The following table contains 9 films that contain selenium. For each, the minimum direct gap, electron affinity and ionisation energy were computed with PBE in SIESTA. The atomic positions and cell parameters were fixed at the result of a preceding relaxation with r2SCAN.

```
crystal,crystal structure,film,minimum direct gap (eV),electron affinity (eV),ionisation energy (eV)
Zn2SeS(11-20),P3m1,9.7 Å,2.56,3.213,5.77
Zn5Te4Se(11-20),R3m,6.4 Å,2.08,3.471,5.33
Zn5TeSe2S2(100),Imm2,8.0 Å,1.86,3.270,5.13
RbBSe3(001),P2_1/c,8.9 Å,1.74,2.579,4.29
ZnCdSeS(11-20),R3m,10.0 Å,1.74,3.987,5.73
InCuSeS(010),Cc,4.0 Å,1.64,3.677,5.32
Cd2HgSeS2(010),Cm,8.3 Å,1.48,4.324,5.80
BaSe2(010),C2/c,7.2 Å,0.79,2.735,3.50
SnPbSe2(11-20),R-3m,13.0 Å,0.77,3.621,4.38
```

As a rule, the crystals whose electron affinity is larger are also those whose ionisation energy is higher. The tendency is not without exceptions. The tendency does not hold for InCuSeS(010) and Zn2SeS(11-20): with 3.677 eV the electron affinity of InCuSeS(010) is larger than the 3.213 eV of Zn2SeS(11-20), while the ionisation energy of InCuSeS(010), 5.32 eV, is lower than that of Zn2SeS(11-20), 5.77 eV. The highest ionisation energy in the table belongs to Cd2HgSeS2(010) (5.80 eV), the lowest to BaSe2(010) (3.50 eV). Among the crystals in the table, 5 contain sulfur. Their mean ionisation energy is 5.55 eV, while that of the rest is 4.38 eV.